The table lists the refractive index, birefringence and band gap of 6 crystals that contain fluorine, calculated with LDA in Quantum ESPRESSO 7.5. The calculations used structures relaxed beforehand with PBEsol.

| crystal | structure | long-wavelength refractive index | birefringence, extraordinary less ordinary index | band gap (eV) |
|---|---|---|---|---|
| CdF2 | P6_222 | 1.34 | 0.01 | 3.5 |
| LiF | rock salt | 1.45 | 0.00 | 9.0 |
| Cs3AlF6 | Fm-3m | 1.53 | 0.00 | 6.3 |
| Rb2SiF6 | Fm-3m | 1.40 | 0.00 | 7.0 |
| CsKH2F4 | I422 | 1.43 | −0.01 | 6.2 |
| BaBrF | P4/nmm | 1.84 | −0.02 | 4.6 |

Where the refractive index was higher, the birefringence was usually lower. An exception appeared between Cs3AlF6 and CsKH2F4. The refractive index was 1.53 for Cs3AlF6 and 1.43 for CsKH2F4, but the birefringence was 0.00 and -0.01, so the birefringence of Cs3AlF6 was higher. The highest birefringence in the table belonged to CdF2 (0.01), the lowest to BaBrF (-0.02).